**Volume per atom, entropy at 298 K and Grüneisen parameter of crystals that contain ruthenium**

The table lists the volume per atom, entropy at 298 K and Grüneisen parameter of 7 crystals that contain ruthenium, calculated with PBEsol in VASP.

| crystal | volume per atom (Å³) | entropy at 298 K (J/(K·mol of atoms)) | Grüneisen parameter at 300 K |
|---|---|---|---|
| CuRu (P4/mmm) | 12.58 | 33 | 2.35 |
| Al3NiRu2 (P-3m1) | 12.67 | 24 | 1.75 |
| Ga2Ru (Fddd) | 13.86 | 30 | 1.93 |
| AlRu2Mo (Heusler) | 13.88 | 30 | 2.25 |
| Ti3Ru2Os (P-3m1) | 14.19 | 27 | 1.68 |
| RuP2 (Pnnm) | 14.28 | 19 | 1.23 |
| ScTiRu2 (P4/mmm) | 14.92 | 29 | 1.78 |

Broadly, Grüneisen parameter and entropy at 298 K rise together, so a larger Grüneisen parameter usually means a higher entropy at 298 K. Al3NiRu2 goes against this: its Grüneisen parameter is larger than that of Ti3Ru2Os (1.75 against 1.68), yet its entropy at 298 K is lower (24 J/(K·mol of atoms) against 27 J/(K·mol of atoms)). Of all entries, CuRu has the largest Grüneisen parameter, at 2.35, while RuP2 has the smallest, at 1.23.